The table lists the bulk modulus, elastic constant C44 and maximum zone-centre phonon frequency without LO shift of 8 crystals of three elements, calculated with MACE-MPA-0 in MACE 0.3.16.

<table>
<tr><th>crystal</th><th>structure</th><th>bulk modulus (GPa)</th><th>C44 (GPa)</th><th>max. phonon at Γ, no LO shift (cm⁻¹)</th></tr>
<tr><td>BeSeO4</td><td>I-4</td><td>34</td><td>34.6</td><td>844.8</td></tr>
<tr><td>VWN2</td><td>P-6m2</td><td>336</td><td>132.7</td><td>449.5</td></tr>
<tr><td>MoSiAs</td><td>P4/nmm</td><td>187</td><td>97.1</td><td>349.0</td></tr>
<tr><td>Ni4Si3Sn</td><td>R3</td><td>139</td><td>11.3</td><td>344.4</td></tr>
<tr><td>NbPdSi</td><td>P-62m</td><td>193</td><td>128.9</td><td>336.9</td></tr>
<tr><td>LaMoGe3</td><td>P6_3/mmc</td><td>113</td><td>44.2</td><td>256.5</td></tr>
<tr><td>HoIr2Sn2</td><td>I4/mmm</td><td>133</td><td>37.9</td><td>238.9</td></tr>
<tr><td>Sc2PI3</td><td>P4/mmm</td><td>40</td><td>16.1</td><td>232.9</td></tr>
</table>

Crystals with a higher bulk modulus tend to have a higher elastic constant C44 as well. A departure from this pattern appears for Ni4Si3Sn and BeSeO4. The bulk modulus is higher for Ni4Si3Sn (139 GPa) than for BeSeO4 (34 GPa), yet the elastic constant C44 is lower for Ni4Si3Sn (11.3 GPa) than for BeSeO4 (34.6 GPa). The highest bulk modulus in the table belongs to VWN2, at 336 GPa, and the lowest bulk modulus to BeSeO4, at 34 GPa.